### Calculated maximum atomic spin moment and density of states near the Fermi level for films with (010) faces

The table lists the maximum atomic spin moment and density of states near the Fermi level of 12 films with (010) faces, calculated with r2SCAN in VASP 6.6.1. Structures were not relaxed with the method used here but earlier, with PBEsol.

| crystal | crystal structure | film | max. spin moment of an atom (μB) | DOS within 0.2 eV of the Fermi level (states/eV per atom) |
|---|---|---|---|---|
| CoNiRu(010) | Pmm2 | 12.5 Å | 2.008 | 1.12 |
| CoNi2Pt2(010) | Imm2 | 3.6 Å | 2.210 | 0.97 |
| MnCoP(010) | Pnma | 5.1 Å | 3.537 | 0.74 |
| VGeSn(010) | Fdd2 | 9.0 Å | 2.307 | 0.68 |
| Zr2Ti2CrN5(010) | Immm | 4.4 Å | 3.029 | 0.51 |
| VMo2Si5Ge(010) | Cm | 9.0 Å | 1.572 | 0.49 |
| Ir3Ru3Se2O10(010) | – | 10 Å, Se at the surface | 0.781 | 0.47 |
| Zr2VN3(010) | Immm | 4.5 Å | 1.559 | 0.44 |
| FeNiB2(010) | Pmc2_1 | 7.8 Å | 1.891 | 0.31 |
| FeB4(010) | Pnnm | 7.9 Å | 1.106 | 0.30 |
| TiNbO4(010) | Pnc2 | 4.7 Å | 0.572 | 0.29 |
| V2CoSe4(010) | C2/m | 5.0 Å | 1.645 | 0.29 |

For the maximum atomic spin moment, the extremes are MnCoP(010) at 3.537 μB and TiNbO4(010) at 0.572 μB. In most cases, a crystal with a higher density of states near the Fermi level also has a larger maximum atomic spin moment. Ir3Ru3Se2O10(010) goes against this tendency. Its density of states near the Fermi level is higher than that of V2CoSe4(010) (0.47 states/eV per atom against 0.29 states/eV per atom), yet its maximum atomic spin moment, 0.781 μB, is smaller than the 1.645 μB of V2CoSe4(010). Splitting the table, the 4 crystals that contain cobalt give a mean maximum atomic spin moment of 2.350 μB and the remaining ones 1.602 μB.